**Table of crystals that contain zinc with their elastic constant C11, elastic constant C12 and Young's modulus**

I calculated the elastic constant C11, elastic constant C12 and Young's modulus for 12 crystals that contain zinc with PBE+D3(BJ), using SIESTA, and put the results in the table below.

```
crystal             C11 (GPa)  C12 (GPa)  Young's modulus (GPa)
ZnSiN2 (R-3m)           563.1        123                 374.57
MgZnCd2Te4 (I-4)         49.6         37                  31.59
ZnGeN2 (R-3m)           442.2        114                 268.43
ZnCdTe2 (P3m1)           66.4         39                  42.15
ZnCdHgSe3 (P3m1)         72.1         41                  38.01
MgZnCdHgTe4 (I-4)        48.6         36                  28.84
ZnHgS2 (P3m1)            79.8         52                  48.63
ZnSe (zinc blende)       89.5         56                  73.30
ZnCdHgS3 (P3m1)          87.7         47                  49.48
MgZn3Te2S2 (P3m1)        82.8         45                  52.21
ZnHgTeSe (P3m1)          69.5         45                  37.51
ZnSe (wurtzite)          95.7         50                  66.58
```

As a rule, a higher elastic constant C12 goes along with a higher elastic constant C11 in this table, though it doesn't hold for every pair. It doesn't hold for ZnHgS2 and ZnCdHgS3. With 52 GPa against 47 GPa, ZnHgS2 has the higher elastic constant C12 of the two, yet its elastic constant C11 (79.8 GPa) is lower than that of ZnCdHgS3 (87.7 GPa). At the top end for elastic constant C12 is ZnSiN2 with 123 GPa. At the bottom is MgZnCdHgTe4 with 36 GPa.